The band gaps of 11 crystals of two elements were calculated with r2SCAN+SOC by means of VASP 6.6.1. The values are reported in the table below. The structures used here had previously been relaxed with r2SCAN+rVV10. No calculation enters the mean atomic mass, which is fixed by the formula of each crystal.

\begin{tabular}{lrr}
\hline
crystal & mean atomic mass (u) & band gap (eV) \\
\hline
TlI (Cmcm) & 166 & 2.01 \\
NiO (rock salt) & 37 & 0.69 \\
NiO (P4/nmm) & 37 & 0.00 \\
TlI (CsCl type) & 166 & 1.17 \\
TlI (rock salt) & 166 & 2.06 \\
CoCl2 (R-3m) & 43 & 1.50 \\
MgO (P4/mmm) & 20 & 2.33 \\
CoCl2 (CdI2 type) & 43 & 1.48 \\
GeO (P4/nmm) & 44 & 1.05 \\
PbO (P4/nmm) & 112 & 1.47 \\
CoCl2 (fluorite) & 43 & 1.63 \\
\hline
\end{tabular}

For these crystals, knowledge of the band gap gives no clear indication of the mean atomic mass. Of all entries, the band gap of MgO is the largest, with 2.33 eV. The band gap of NiO (P4/nmm) is the smallest, with 0.00 eV. For CoCl2 (CdI2 type) and PbO the band gap is practically the same, 1.48 eV against 1.47 eV. The mean atomic mass, however, is 43 u in the one case and 112 u in the other.